For 11 crystals of space group I4_1/amd, the volume per atom and c-axis Drude plasma energy come from calculations with PBEsol in the unnamed code. The table collects them.

```
crystal  volume per atom (Å³)  c-axis Drude plasma energy (eV)
Sc2C                     16.8                             2.05
TiAl                     16.0                             3.07
CaSi2                    20.0                             3.16
Sc2N                     15.5                             3.30
NbIn                     19.1                             3.92
Al2N                     11.4                             4.00
TiAg                     16.6                             4.12
W2N                      11.9                             5.18
PtRh                     14.3                             7.27
AlAg                     16.2                             7.44
Al                       18.8                            13.23
```

The data give no clear trend between the volume per atom and the c-axis Drude plasma energy. Of the crystals in the table, 4 contain aluminium. They average 6.94 eV in c-axis Drude plasma energy. The remaining crystals average 4.14 eV.